The values in the table below are the effective electron mass and band gap of 9 crystals of space group P4/mmm that contain oxygen, calculated with PBE using CP2K 2026.2. Before these calculations, the structures were relaxed with PBEsol. The mean atomic mass in the table is not a result of the calculations but follows directly from the formula.

```
crystal     mean atomic mass (u)  electron mass (mₑ)  band gap (eV)
ScTaGe2O6                     47                0.25           0.81
BaHfIn2O6                     64                0.47           1.02
TiGe2SnO6                     41                0.28           1.55
Sr3HfSn2O9                    55                0.27           1.84
HfSn2Pb3O9                    79                0.32           1.85
CeHfO4                        64                3.06           2.01
Ba3Hf2SnO9                    69                0.43           2.59
La2ScGaO6                     49                0.47           2.78
Ba3ZrHf2O9                    67                0.49           3.31
```

The band gap and the effective electron mass broadly go together here, so that a larger band gap usually comes with a larger effective electron mass. Not every pair fits, though. HfSn2Pb3O9 has a band gap of 1.85 eV and BaHfIn2O6 one of 1.02 eV, so HfSn2Pb3O9 is the one with the larger band gap, and still its effective electron mass of 0.32 mₑ is smaller than the 0.47 mₑ of BaHfIn2O6. La2ScGaO6 is likewise out of line when set next to CeHfO4. It has the larger band gap of the two (2.78 eV, against 2.01 eV for CeHfO4), while its effective electron mass of 0.47 mₑ is smaller than the 3.06 mₑ found for CeHfO4.